### Worked example: effective hole mass and minimum optical phonon frequency for crystals that contain tellurium

Each row of the table is one of 8 crystals that contain tellurium. The columns give effective hole mass and minimum optical phonon frequency, calculated with r2SCAN+D3(BJ) and the program GPAW.

```
crystal,structure,hole mass (mₑ),min. optical phonon at Γ (cm⁻¹)
Li2Te,antifluorite,0.5,265.53
MoTeS,R3m,0.9,164.92
KNaTe,P4/nmm,0.8,61.41
Ga4Te3Se,Pm,0.3,49.96
W2Te2SeS,P3m1,0.8,23.08
Al2TeSe,P6_3mc,0.4,18.55
In2TeSe,P6_3mc,0.2,17.52
GaIn3Te4,P3m1,0.2,16.58
```

- A tendency appears when we sort by the effective hole mass. As the effective hole mass becomes larger, the minimum optical phonon frequency mostly becomes higher.
- KNaTe and Li2Te run against this tendency. Although KNaTe has the larger effective hole mass (0.8 mₑ, compared with 0.5 mₑ for Li2Te), its minimum optical phonon frequency of 61.41 cm⁻¹ is lower than the 265.53 cm⁻¹ of Li2Te.
- Split the table into two groups. The 4 crystals that contain selenium have a mean minimum optical phonon frequency of 27.28 cm⁻¹. The others have a mean of 127.11 cm⁻¹.